## Computed volume per atom and minimum direct gap of crystals of two elements

We calculated the volume per atom and minimum direct gap of 9 crystals of two elements with vdW-DF2 in SIESTA 5.4.2. The table reports the results. The mean atomic mass in the table comes from the chemical formula, not from the calculations.

| crystal | volume per atom (Å³) | minimum direct gap (eV) | mean atomic mass (u) |
|---|---|---|---|
| ScF3 (ReO3 type) | 17.252 | 6.45 | 25 |
| SiO2 (P6_222) | 14.357 | 5.70 | 20 |
| Si3N4 (P6_3/m) | 11.064 | 4.44 | 20 |
| InF3 (ReO3 type) | 19.323 | 3.32 | 43 |
| CS2 (rutile) | 28.350 | 2.72 | 25 |
| Mg2Si (antifluorite) | 22.280 | 1.75 | 26 |
| NiO2 (P6_3/mmc) | 11.476 | 0.92 | 30 |
| NiO2 (P-3m1) | 10.627 | 0.85 | 30 |
| K3Sb (P6_3/mmc) | 44.229 | 0.28 | 60 |

Of all crystals in the table, ScF3 has the largest minimum direct gap, at 6.45 eV. The smallest minimum direct gap belongs to K3Sb, at 0.28 eV. The minimum direct gap and the mean atomic mass broadly run in opposite directions. The tendency does not hold for ScF3 and Si3N4. Although the minimum direct gap is larger for ScF3, at 6.45 eV compared with 4.44 eV, its mean atomic mass of 25 u is higher than the 20 u of Si3N4.